Below are the surface energy and mean nearest-neighbour distance of 7 films that contain copper. All values come from calculations with PET-MAD-S 1.6 in UPET.

| crystal | crystal structure | film | surface energy (J/m²) | mean nearest-neighbour distance (Å) |
|---|---|---|---|---|
| AlCu(11-20) | WC type | 5.5 Å | 1.3 | 2.47 |
| Ta2AlCu(110) | Pmmm | 4.6 Å | 2.1 | 2.67 |
| InCuSeS(11-20) | P3m1 | 6.0 Å | 0.4 | 2.38 |
| MnCu(10-10) | R-3m | 4.2 Å | 2.3 | 2.24 |
| TiCuGe(100) | Cmcm | 5.6 Å | 1.9 | 2.51 |
| Cu2Rh(001) | I4/mmm | 21.8 Å | 1.8 | 2.54 |
| Cu3Sn(0001) | P6_3/mmc | 4.2 Å | 1.1 | 2.57 |

Of all entries, MnCu(10-10) shows the highest surface energy and InCuSeS(11-20) the lowest, with 2.3 J/m² and 0.4 J/m² respectively. The mean nearest-neighbour distance gives no clear indication of the surface energy here.